Films that contain rubidium compared by maximum atomic spin moment and electron affinity

Here are 6 films that contain rubidium, with their maximum atomic spin moment and electron affinity as calculated with PBEsol using VASP 6.6.1.

| crystal | crystal structure | film | max. spin moment of an atom (μB) | electron affinity (eV) |
|---|---|---|---|---|
| RbGdS2(11-20) | R-3m | 6.1 Å | 6.77 | 2.85 |
| RbGdSe2(11-20) | R-3m | 6.3 Å | 6.77 | 3.16 |
| AmRbO2F2(11-20) | R-3m | 6.3 Å | 4.41 | 3.54 |
| RbFeS2(001) | C2/c | 9.5 Å | 2.03 | 4.40 |
| Rb2CuBr2Cl2(110) | Cmce | 9.8 Å | 0.46 | 5.40 |
| RbCuBr3(010) | Pbcn | 6.1 Å | 0.41 | 4.86 |

Where the maximum atomic spin moment is larger, the electron affinity is mostly smaller. Rb2CuBr2Cl2(110) and RbCuBr3(010) go against this tendency. Rb2CuBr2Cl2(110) has the larger maximum atomic spin moment (0.46 μB against 0.41 μB), yet its electron affinity is larger than that of RbCuBr3(010): 5.40 eV compared with 4.86 eV. Looking at electron affinity alone, Rb2CuBr2Cl2(110) leads with 5.40 eV, and RbGdS2(11-20) trails with 2.85 eV.